# The density of states near the Fermi level and mean nearest-neighbour distance of crystals that contain selenium

The table below holds 11 crystals that contain selenium. Its columns give the density of states near the Fermi level and mean nearest-neighbour distance. The values come from calculations with r2SCAN+rVV10 in VASP.

| crystal | structure | DOS within 0.2 eV of the Fermi level (states/eV per atom) | mean nearest-neighbour distance (Å) |
|---|---|---|---|
| NiSe | NiAs type | 0.62 | 2.4784 |
| TlAgSe2 | I-4m2 | 0.59 | 2.7336 |
| YSe | rock salt | 0.49 | 2.8711 |
| TaMoTeSe3 | P3m1 | 0.44 | 2.5986 |
| PdSe | P4_2/mmc | 0.28 | 2.4414 |
| TiSe2 | P6_3/mmc | 0.27 | 2.5727 |
| TiSe2 | P6_3mc | 0.27 | 2.5506 |
| TiSeS | P-3m1 | 0.22 | 2.4863 |
| TiSe | WC type | 0.19 | 2.5941 |
| HgGeSe | P3m1 | 0.15 | 2.7483 |
| HfSe | WC type | 0.07 | 2.7064 |

The density of states near the Fermi level is highest for NiSe (0.62 states/eV per atom). It is lowest for HfSe (0.07 states/eV per atom). The mean nearest-neighbour distance and the density of states near the Fermi level show no clear relation in this table. NiSe and TiSeS have nearly the same mean nearest-neighbour distance: 2.4784 Å and 2.4863 Å. Their density of states near the Fermi level differs clearly: 0.62 states/eV per atom against 0.22 states/eV per atom.